# Lattice parameter a and density of crystals of space group R-3m that contain oxygen

This table shows the lattice parameter a and density of 6 crystals of space group R-3m that contain oxygen. None of the values is measured: all were calculated in VASP with mBEEF.

| crystal | a (Å) | density (g/cm³) |
|---|---|---|
| YAgO2 | 3.53 | 5.7 |
| AgAuO2 | 3.44 | 9.1 |
| InAgO2 | 3.32 | 7.0 |
| ScAgO2 | 3.25 | 5.4 |
| GaAgO2 | 3.01 | 7.2 |
| NiO | 2.96 | 6.8 |

If we compare the density with the lattice parameter a, no clear pattern appears in this set of crystals. The lattice parameter a ranges from 2.96 Å for NiO to 3.53 Å for YAgO2.